We calculated distance to the site's neighbours, substitution energy and change in volume per atom for 14 iodine-doped crystals with MACE-MPA-0. MACE was used for all runs. The results are listed below.

```
crystal,crystal structure,defect,mean distance to neighbours (Å),substitution energy (eV),change in volume (%)
FeSe2,Pnnm,"I-doped, cell of 24 atoms",2.58,1.49,3.56
VTl3Se4,I-43m,"I-doped, cell of 32 atoms",2.63,-0.06,3.46
V5S4,I4/m,"I-doped, cell of 27 atoms",2.67,2.63,2.45
Pd2Te2SeS,Pm,"I-doped, cell of 24 atoms",2.82,0.29,6.35
Cu2ZnSnSe4,I-4,"I-doped, cell of 40 atoms",2.83,0.46,1.67
Cu2ZnSnS4,I-4,"I-doped, cell of 32 atoms",2.84,0.80,3.15
MgSe2,Pa-3,"I-doped, cell of 24 atoms",2.91,0.55,2.13
HgS,P3_221,"I-doped, cell of 24 atoms",2.93,0.01,-1.45
Mg2Cd4Se3S3,P-3m1,"I-doped, cell of 36 atoms",3.00,1.00,3.33
Cu3BiS3,P2_12_12_1,"I-doped, cell of 28 atoms",3.07,0.34,3.18
Cd2SeS,P-4m2,"I-doped, +3% biaxial strain in the (001) plane, cell of 32 atoms",3.07,0.41,2.20
NaLaSeO,R3m,"I-doped, cell of 52 atoms",3.29,0.48,1.60
Pb3SeS2,I4/mmm,"I-doped, cell of 30 atoms",3.30,0.43,2.27
Ca3TeC,Pm-3m,"I-doped, cell of 35 atoms",3.64,1.35,1.33
```

In this table the distance to the site's neighbours and the substitution energy show no clear relation. I-doped V5S4 and I-doped VTl3Se4 mark the two ends of the substitution energy range. The value is 2.63 eV for I-doped V5S4 and −0.06 eV for I-doped VTl3Se4. I-doped VTl3Se4 and I-doped V5S4 have nearly the same distance to the site's neighbours, 2.63 Å and 2.67 Å. Their substitution energies differ clearly: −0.06 eV against 2.63 eV.

Each defect is neutral. Its energy assumes that atoms are exchanged with the pure elements.